The table below lists the electron affinity, mean nearest-neighbour distance, band gap and surface energy of 9 films that contain gallium, all calculated with PBE in GPAW 26.7.0.

| crystal | crystal structure | film | electron affinity (eV) | mean nearest-neighbour distance (Å) | band gap (eV) | surface energy (J/m²) |
|---|---|---|---|---|---|---|
| CsRbGa2S4(100) | C2 | 7.1 Å | 1.80 | 2.577 | 2.881 | 0.116 |
| GaAgSe2(110) | I-42d | 4.3 Å | 3.84 | 2.426 | 2.166 | 0.218 |
| AlGaS3(100) | C2/m | 15.1 Å | 4.65 | 2.332 | 1.592 | 0.153 |
| GaInS3(11-20) | R3c | 12.9 Å | 4.91 | 2.328 | 1.413 | 0.032 |
| GaAlAs2(11-20) | R3m | 8.1 Å | 4.05 | 2.468 | 1.128 | 0.630 |
| Al2GaAs3(100) | Imm2 | 10.2 Å | 4.36 | 2.469 | 0.839 | 0.669 |
| AlGa3Bi2As2(010) | Cm | 10.8 Å | 4.08 | 2.558 | 0.444 | 0.383 |
| Al4GaAs5(100) | Imm2 | 6.1 Å | 4.95 | 2.470 | 0.346 | 0.733 |
| Al2GaSbAs2(010) | Cm | 6.3 Å | 4.84 | 2.510 | 0.266 | 0.619 |

- Al4GaAs5(100) has the highest surface energy in the table, 0.733 J/m², and GaInS3(11-20) the lowest surface energy, 0.032 J/m².
- As a loose trend, the surface energy is lower in those crystals whose band gap is larger.
- One pair that breaks the pattern is GaAgSe2(110) and GaInS3(11-20). Although GaAgSe2(110) has a larger band gap (2.166 eV, compared with 1.413 eV for GaInS3(11-20)), its surface energy is higher (0.218 J/m², compared with 0.032 J/m²).
- GaAlAs2(11-20) and AlGa3Bi2As2(010) break the pattern too: GaAlAs2(11-20) has the larger band gap (1.128 eV against 0.444 eV), yet its surface energy, at 0.630 J/m², is higher than that of AlGa3Bi2As2(010) (0.383 J/m²).
- Averaged over the 5 crystals that contain arsenic, the surface energy is 0.607 J/m². For the others, it is 0.130 J/m².